This page collects calculated values of band gap, formation energy and lattice parameter a for 16 crystals of space group Fm-3m that contain oxygen. All calculations were carried out in the unnamed code with PBEsol. Calculations with PBEsol usually underestimate band gaps relative to measurement. It should be kept in mind that these calculations do not establish whether each crystal can be made. Some of the crystals exist only on paper.

```
crystal    band gap (eV)  formation energy (eV/atom)  a (Å)
WSeO6                0.6                     −1.1692   7.29
Mg2TaAlO6            1.7                     −2.5380   7.57
WTeO6                1.5                     −1.4891   7.57
PaBa2YO6             3.6                     −3.3871   8.74
La2AlFeO6            0.0                     −2.8893   7.53
Ba2LaTaO6            3.5                     −3.1375   8.65
Ca2ZrHfO6            3.5                     −3.2181   8.17
BaSrMn2O6            0.0                     −2.2818   7.67
MgGe2TeO6            2.0                     −1.1807   7.77
Sr2VReO6             0.0                     −2.5240   7.75
ScHg2SbO6            0.0                     −1.3219   7.99
Ba2LaNbO6            3.1                     −3.0636   8.64
Sr2LaNbO6            3.1                     −2.9485   8.56
Sr2MgTeO6            2.6                     −2.3846   7.91
KBaHf2O6             0.0                     −2.9785   8.30
Ba2TiMoO6            0.0                     −2.8749   7.98
```

Among the crystals listed, WSeO6 has the highest formation energy, at −1.1692 eV/atom, while PaBa2YO6 has the lowest, at −3.3871 eV/atom. There is a general tendency for the formation energy to decrease as the lattice parameter a increases, with some departures from it.

ScHg2SbO6 and La2AlFeO6 run counter to this tendency. ScHg2SbO6 has the larger lattice parameter a of the two, 7.99 Å against 7.53 Å, but a higher formation energy, −1.3219 eV/atom against −2.8893 eV/atom. Another exception concerns MgGe2TeO6 and Mg2TaAlO6. Although the lattice parameter a of MgGe2TeO6 (7.77 Å) is larger than that of Mg2TaAlO6 (7.57 Å), the formation energy of MgGe2TeO6 (−1.1807 eV/atom) is higher than that of Mg2TaAlO6 (−2.5380 eV/atom).